We calculated the volume per atom, minimum optical phonon frequency and maximum zone-centre phonon frequency without LO shift of 15 crystals of space group Cmm2 with PET-MAD-S 1.6, using UPET, and collected the results in the table below. The mean atomic mass column is derived from the formula alone and is not part of the computed results.

| crystal | volume per atom (Å³) | mean atomic mass (u) | min. optical phonon at Γ (cm⁻¹) | max. phonon at Γ, no LO shift (cm⁻¹) |
|---|---|---|---|---|
| Cu3AsSe2S2 | 19.65 | 60.95 | -51.47 | 344.2 |
| AlGa3P2N2 | 15.29 | 40.76 | 131.74 | 559.0 |
| Sc3In5N8 | 15.23 | 51.31 | 98.12 | 619.5 |
| Zn3Cd3Se2C2 | 18.60 | 71.53 | -30.25 | 673.1 |
| AlGa3Sb2N2 | 18.42 | 63.46 | -231.88 | 678.6 |
| Ta2Si2Ge3C | 16.56 | 81.00 | 37.61 | 750.8 |
| Zr3Ge2PbC2 | 21.89 | 81.27 | 36.16 | 763.3 |
| ZrHfTi2O8 | 11.54 | 41.12 | 34.12 | 795.6 |
| TiGe2SnO8 | 10.27 | 36.65 | 118.67 | 811.6 |
| Nb2GeSnO8 | 12.22 | 42.10 | -88.68 | 817.5 |
| HfGe2SnO8 | 10.78 | 47.54 | 100.28 | 826.5 |
| WSiGe2O8 | 9.54 | 40.43 | 163.99 | 835.6 |
| HfSiGe2O8 | 9.72 | 39.99 | 104.92 | 883.6 |
| Nb2MoO8 | 14.04 | 37.25 | -302.03 | 884.0 |
| In5B3N8 | 11.27 | 44.91 | -298.84 | 894.9 |

On the whole, the mean atomic mass goes up with the volume per atom: where the volume per atom is larger, the mean atomic mass is mostly higher too. For AlGa3P2N2 against HfGe2SnO8 it works the other way: the larger volume per atom belongs to AlGa3P2N2 (15.29 Å³ against 10.78 Å³), but the mean atomic mass of AlGa3P2N2 is lower (40.76 u against 47.54 u). The largest volume per atom in the table belongs to Zr3Ge2PbC2 (21.89 Å³), and the smallest to WSiGe2O8 (9.54 Å³).

The phonon frequencies are listed with imaginary values shown as negative numbers. Any such value tells us the structure isn't stable in this form.